## Point defects in crystals that contain silicon: distance to the site's neighbours and change in volume per atom

This table contains 19 point defects in crystals that contain silicon and their distance to the site's neighbours and change in volume per atom, each calculated with r2SCAN in VASP.

```
crystal,crystal structure,defect,mean distance to neighbours (Å),change in volume (%)
NaAlSi,P4/nmm,25% Mg,3.2480,-3.796
Si5GeN8,Cc,"B-doped, cell of 28 atoms",1.5971,-2.201
Si7Ge,P-4m2,"Co-doped, cell of 32 atoms",2.2491,-1.010
SiB3,Imma,"C-doped, cell of 32 atoms",1.7759,-0.942
Si,R-3,"Al-doped, cell of 32 atoms",2.4731,0.322
Si7Sn,P-4m2,"Ga-doped, cell of 32 atoms",2.4006,0.408
NbWSi4,C2/m,4.17% Ga,2.6724,0.563
Pd2Si,P-62m,11.1% Ga,2.5354,0.746
Ti2Si3Ge,P2/c,25% Nb,2.8688,0.830
CdSiP2,I-42d,"Sn-doped, cell of 32 atoms",2.6861,1.119
SiSn,R3m,20% Sb,2.6067,1.549
SrSi6N8,Imm2,12.5% C,1.7854,1.873
Si5Ge7,Cm,"Bi-doped, cell of 36 atoms",2.6624,2.202
TiSi2,Cmcm,5% Sb,2.8754,2.829
NiSi,P2_13,6.25% Sn,2.5524,2.945
SiGeSn2,P-4m2,25% Sb,2.8500,3.768
Si2C3,R-3m,16.7% B,1.9606,3.860
HfSiC2,P3m1,8.33% P,2.4276,3.996
WMoSi4,P2_1/m,12.5% Bi,2.8126,9.345
```

The distance to the site's neighbours ranges from 1.5971 Å for B-doped Si5GeN8 to 3.2480 Å for NaAlSi with 25% Mg. No consistent relation between the distance to the site's neighbours and the change in volume per atom is apparent here. Ti2Si3Ge with 25% Nb and WMoSi4 with 12.5% Bi have nearly the same distance to the site's neighbours (2.8688 Å and 2.8126 Å), but their change in volume per atom differs clearly: 0.830 % against 9.345 %.